### Computed bulk modulus, Poisson's ratio and minimum optical phonon frequency for crystals of space group P-6m2

For 11 crystals of space group P-6m2, we calculated bulk modulus, Poisson's ratio and minimum optical phonon frequency with PET-MAD-S 1.6 in UPET 0.3.1. The results are in the table.

| crystal | bulk modulus (GPa) | Poisson's ratio | min. optical phonon at Γ (cm⁻¹) |
|---|---|---|---|
| W2SiB | 241.7 | 0.2569 | 156.62 |
| Zr2TiNbN4 | 239.7 | 0.2027 | 117.53 |
| Sc2TiAgN4 | 158.8 | 0.3795 | 93.39 |
| Hf2NbVN4 | 265.4 | 0.2195 | 91.09 |
| La2TiMoN4 | 188.1 | 0.2603 | 77.01 |
| ScZn2S3F | 109.5 | 0.4424 | 59.32 |
| BaInPt | 52.4 | 0.3965 | 54.93 |
| ScZn2Se3F | 90.1 | 0.3925 | 54.29 |
| KSr2AsCl2 | 26.5 | 0.3020 | 53.29 |
| Na6BiAs | 20.3 | 0.2893 | 41.68 |
| BaScGeH | 48.5 | 0.2342 | -134.59 |

In most cases, the crystal with the higher bulk modulus also has the higher minimum optical phonon frequency. Hf2NbVN4 is an exception. Its bulk modulus is higher than that of Zr2TiNbN4 (265.4 GPa against 239.7 GPa), but its minimum optical phonon frequency is lower (91.09 cm⁻¹ against 117.53 cm⁻¹). The 4 crystals that contain nitrogen have a mean bulk modulus of 213.0 GPa. For the others, the mean is 84.1 GPa. Imaginary phonon frequencies appear in the table as negative numbers. Any one of them shows that the structure is not stable as it is.